**Crystals that contain indium, longitudinal speed of sound, elastic constant C12 and Young's modulus from calculation**

The table lists the longitudinal speed of sound, elastic constant C12 and Young's modulus of 15 crystals that contain indium, calculated with SevenNet-l3i5 in SevenNet 0.13.0. It is not established by these calculations that all listed crystals can be synthesised, and some of them exist only as models.

| crystal | structure | longitudinal speed of sound (km/s) | C12 (GPa) | Young's modulus (GPa) |
|---|---|---|---|---|
| InCuSn | P3m1 | 2.881 | 49 | 15.1 |
| InSb | wurtzite | 3.099 | 32 | 30.7 |
| In2SbP | P-4m2 | 3.754 | 24 | 52.7 |
| InW6Sn | Pm-3 | 4.191 | 141 | 164.7 |
| In4P3N | P-43m | 4.355 | 47 | 71.1 |
| AlInAs2 | P-4m2 | 4.489 | 32 | 67.5 |
| InN | zinc blende | 5.327 | 109 | 123.6 |
| Zn2In2CdO6 | R3m | 5.336 | 122 | 99.5 |
| Lu3GaInN5 | R3m | 5.403 | 153 | 214.2 |
| ZnIn2O4 | spinel | 5.816 | 111 | 150.7 |
| LuAlIn2O6 | R3 | 5.886 | 143 | 183.9 |
| YGa2InO6 | R3 | 6.360 | 145 | 162.0 |
| ScInO3 | R32 | 6.752 | 141 | 170.8 |
| Sc2GaInO6 | P-6m2 | 7.029 | 157 | 162.1 |
| Mg3AlInO6 | R3m | 7.170 | 104 | 142.5 |

The data show a general trend of Young's modulus rising with longitudinal speed of sound. Mg3AlInO6 deviates from this trend: its longitudinal speed of sound (7.170 km/s) exceeds that of Lu3GaInN5 (5.403 km/s), yet its Young's modulus (142.5 GPa) is lower than that of Lu3GaInN5 (214.2 GPa).